# Maximum atomic spin moment and gap between filled and empty levels across point defects in crystals that contain oxygen

We calculate the maximum atomic spin moment and gap between filled and empty levels of 7 point defects in crystals that contain oxygen with revPBE, using SIESTA 5.4.2, and collect the results in the table below. We use crystal structures that were previously relaxed with LDA.

```json
[
  {"crystal": "Li2MnO3", "crystal structure": "C2/m", "defect": "Pt-doped, cell of 36 atoms", "max. spin moment of an atom (μB)": 3.1, "gap between filled and empty levels (eV)": 0.07},
  {"crystal": "MgZnO2", "crystal structure": "R-3m", "defect": "Ni-doped, cell of 28 atoms", "max. spin moment of an atom (μB)": 1.6, "gap between filled and empty levels (eV)": 2.00},
  {"crystal": "Ti2NbVO8", "crystal structure": "Cm", "defect": "Zr-doped, cell of 36 atoms", "max. spin moment of an atom (μB)": 1.5, "gap between filled and empty levels (eV)": 0.00},
  {"crystal": "TaSbO5", "crystal structure": "Pm", "defect": "H interstitial, cell of 29 atoms", "max. spin moment of an atom (μB)": 0.9, "gap between filled and empty levels (eV)": 1.12},
  {"crystal": "MgSiO3", "crystal structure": "C2/m", "defect": "N-doped, cell of 30 atoms", "max. spin moment of an atom (μB)": 0.7, "gap between filled and empty levels (eV)": 0.71},
  {"crystal": "MgTiBi2O6", "crystal structure": "R3", "defect": "Ti-on-Bi antisite (site 2 of 2), cell of 30 atoms", "max. spin moment of an atom (μB)": 0.4, "gap between filled and empty levels (eV)": 0.22},
  {"crystal": "Mg2TiGeO6", "crystal structure": "R3", "defect": "Bi-doped, cell of 40 atoms", "max. spin moment of an atom (μB)": 0.2, "gap between filled and empty levels (eV)": 0.26}
]
```

The largest gap between filled and empty levels belongs to Ni-doped MgZnO2, with 2.00 eV. At the other end, the gap between filled and empty levels of Zr-doped Ti2NbVO8 is smallest, with 0.00 eV. Across the table, the gap between filled and empty levels does not follow the maximum atomic spin moment in any clear way.